### Crystals of space group Imm2 that contain phosphorus: effective hole mass, formation energy and lattice parameter a

Listed below are 10 crystals of space group Imm2 that contain phosphorus. Their effective hole mass, formation energy and lattice parameter a were calculated in VASP with LDA.

| crystal | hole mass (mₑ) | formation energy (eV/atom) | a (Å) |
|---|---|---|---|
| Ga3SbAsP | 0.07 | -0.2353 | 4.03 |
| GaIn2AsP2 | 0.10 | -0.2595 | 4.07 |
| GaIn2P3 | 0.15 | -0.2713 | 4.01 |
| AlIn2AsP2 | 0.17 | -0.3233 | 4.09 |
| Al3SbAsP | 0.24 | -0.3560 | 4.06 |
| B3SbAsP | 0.24 | 0.0619 | 3.40 |
| Al2Ga2InP5 | 0.26 | -0.4362 | 3.89 |
| Al3As2P | 0.27 | -0.5094 | 3.95 |
| Al3AsP2 | 0.31 | -0.5556 | 3.90 |
| Al4GaP5 | 0.32 | -0.5650 | 3.85 |

Of all entries, Al4GaP5 has the largest effective hole mass and Ga3SbAsP the smallest effective hole mass, with 0.32 mₑ and 0.07 mₑ. Mostly, a crystal with a higher formation energy has a smaller effective hole mass.

For B3SbAsP the formation energy is higher than for GaIn2P3 (0.0619 eV/atom, -0.2713 eV/atom), but the effective hole mass is larger (0.24 mₑ, 0.15 mₑ). Crystals that contain aluminium (6 of them) average 0.26 mₑ in effective hole mass, against 0.14 mₑ for the others.